# Crystals with the wurtzite structure that contain tellurium, calculated band gaps

The table lists band gaps for 6 crystals with the wurtzite structure that contain tellurium, calculated with LAK in VASP. Before these calculations, each structure was relaxed with PBEsol. The mean atomic mass requires no calculation, only the formula.

| crystal | mean atomic mass (u) | band gap (eV) |
|---|---|---|
| HgTe | 164 | 0.00 |
| CdTe | 120 | 1.49 |
| ZnTe | 96 | 2.21 |
| MnTe | 91 | 0.64 |
| MgTe | 76 | 3.45 |
| BeTe | 68 | 2.60 |

MgTe has the largest band gap (3.45 eV), HgTe the smallest band gap (0.00 eV). On the whole, the mean atomic mass is lower where the band gap is larger. CdTe is an exception: its band gap is larger than that of MnTe (1.49 eV against 0.64 eV), yet its mean atomic mass is higher (120 u against 91 u). The series ZnTe 2.21 eV, CdTe 1.49 eV, HgTe 0.00 eV changes one element down a group, and the band gap drops with each step.